## Density of states near the Fermi level and formation energy for a set of crystals of four elements

For 11 crystals of four elements, density of states near the Fermi level and formation energy were calculated with PBEsol using GPAW. The results are given below. The mean atomic mass is not a calculated result. It follows from the chemical formula.

```
crystal      structure  DOS within 0.2 eV of the Fermi level (states/eV per atom)  mean atomic mass (u)  formation energy (eV/atom)
Sc2HfNbAg4        Pmm2                                                       0.97                    99                      −0.022
HfTiCuBi3         Pmm2                                                       0.71                   153                      −0.109
Li4ZnAg2Ge         R3m                                                       0.26                    48                      −0.273
CoNiSbAs          P3m1                                                       0.62                    79                      −0.261
TiAlCoNi          P4mm                                                       0.93                    48                      −0.532
MnFeCo2Ni4        C2/m                                                       1.06                    58                      −0.030
HfTiTa2Si4        Pmmm                                                       0.48                    88                      −0.427
NiCu2Ag3Sb2       Amm2                                                       0.36                    94                       0.086
MnAl2ReSn2       P-4m2                                                       0.35                    89                      −0.025
GaCuSeS           P3m1                                                       0.25                    61                      −0.413
TiCuIrW           P4mm                                                       0.78                   122                      −0.080
```

The highest density of states near the Fermi level in the table belongs to MnFeCo2Ni4 (1.06 states/eV per atom), the lowest to GaCuSeS (0.25 states/eV per atom). No clear relation between density of states near the Fermi level and formation energy is seen in this table. Mean density of states near the Fermi level: 0.87 states/eV per atom for the 3 crystals that contain cobalt, 0.52 states/eV per atom for the remaining ones.